Calculations with r2SCAN in VASP were carried out for 9 crystals of space group Cm that contain sulfur. The table lists the resulting longitudinal speed of sound and Poisson's ratio. The mean atomic mass listed was obtained from the formula of each crystal.

```
crystal,longitudinal speed of sound (km/s),Poisson's ratio,mean atomic mass (u)
Ag2HgSiTe3S,2.8,0.33,107.41
GaAgHg2Se3S,3.3,0.36,105.97
Ga4Te2Se3S,3.4,0.21,80.31
GaAgHg2SeS3,3.5,0.37,94.24
Ga4Te2SeS3,3.6,0.21,70.92
Cu2HgSiTe3S,3.7,0.31,96.33
Mg4Te3S,4.2,0.34,64.01
Mg2TeS,4.6,0.34,52.07
Mg4TeS3,5.4,0.34,40.12
```

Sorting the entries by longitudinal speed of sound did not bring any order into the Poisson's ratio. Of the entries, 3 contain silver. Their mean Poisson's ratio was 0.35, against 0.29 for the others.